Crystals of space group Pc: transverse speed of sound, minimum optical phonon frequency and shear modulus

We ran SevenNet-l3i5 calculations in SevenNet for 8 crystals of space group Pc. The table shows the resulting transverse speed of sound, minimum optical phonon frequency and shear modulus.

```
crystal,transverse speed of sound (km/s),min. optical phonon at Γ (cm⁻¹),shear modulus (GPa)
HfSnS4,2.11,46,25.24
ZrSnS4,2.29,49,23.16
TiSnS4,2.27,63,21.24
ScTaO4,3.04,85,66.08
HfWO4,2.65,87,70.67
ZrWO4,2.92,88,66.89
TiWO4,2.91,105,63.87
HfGeO4,3.29,112,88.20
```

In most cases, the crystal with the higher minimum optical phonon frequency also has the higher transverse speed of sound. Compare TiWO4 and ScTaO4. TiWO4 has a higher minimum optical phonon frequency (105 cm⁻¹, against 85 cm⁻¹ for ScTaO4), but a lower transverse speed of sound (2.91 km/s, against 3.04 km/s). The transverse speed of sound follows no single direction down the group. The values are TiWO4 2.91 km/s, ZrWO4 2.92 km/s, HfWO4 2.65 km/s. Crystals that contain sulfur (3 of them) average 2.22 km/s in transverse speed of sound, the rest 2.96 km/s. The highest transverse speed of sound is found for HfGeO4 (3.29 km/s), the lowest transverse speed of sound for HfSnS4 (2.11 km/s).